## Table of mean nearest-neighbour distance, band gap and ionisation energy for a set of films that contain phosphorus

The table below lists the mean nearest-neighbour distance, band gap and ionisation energy of 11 films that contain phosphorus, as calculated with PBE in VASP 6.6.1.

| crystal | crystal structure | film | mean nearest-neighbour distance (Å) | band gap (eV) | ionisation energy (eV) |
|---|---|---|---|---|---|
| Ga2In2AsP3(11-20) | R3m | 4.1 Å | 2.3911 | 1.8 | 5.44 |
| Hf2P2S(10-11) | P-3m1 | 6.2 Å | 2.4572 | 0.5 | 3.78 |
| Al3Sb2P(100) | I-4m2 | 10.6 Å | 2.5265 | 0.4 | 4.81 |
| AlIn2AsP2(100) | Imm2 | 8.3 Å | 2.4493 | 1.5 | 5.34 |
| AlInSbP(11-20) | P3m1 | 8.6 Å | 2.4827 | 1.2 | 5.12 |
| In3Sb2P(100) | I-4m2 | 4.5 Å | 2.6821 | 0.7 | 4.73 |
| Al2Ga2BiSbP2(11-20) | – | 8 Å, Bi at the surface | 2.4457 | 1.1 | 4.76 |
| Al5As3P2(11-20) | R3m | 4.0 Å | 2.3551 | 2.1 | 5.79 |
| AlIn4SbP4(010) | Cm | 8.4 Å | 2.5133 | 1.3 | 5.14 |
| In2SbP(11-20) | P3m1 | 4.4 Å | 2.5945 | 1.6 | 5.22 |
| InP(10-10) | wurtzite | 3.6 Å | 2.5164 | 1.7 | 5.30 |

The band gap ranges from 0.4 eV for Al3Sb2P(100) to 2.1 eV for Al5As3P2(11-20). The table shows a tendency for band gap and ionisation energy to increase together, though not without exceptions. One departure from the trend concerns In3Sb2P(100) and Al3Sb2P(100). With a band gap of 0.7 eV, In3Sb2P(100) lies above Al3Sb2P(100) at 0.4 eV, but its ionisation energy, 4.73 eV, is lower than that of Al3Sb2P(100), 4.81 eV. Taking separately the 3 crystals that contain arsenic, one obtains a mean band gap of 1.8 eV. The other crystals give a mean of 1.1 eV.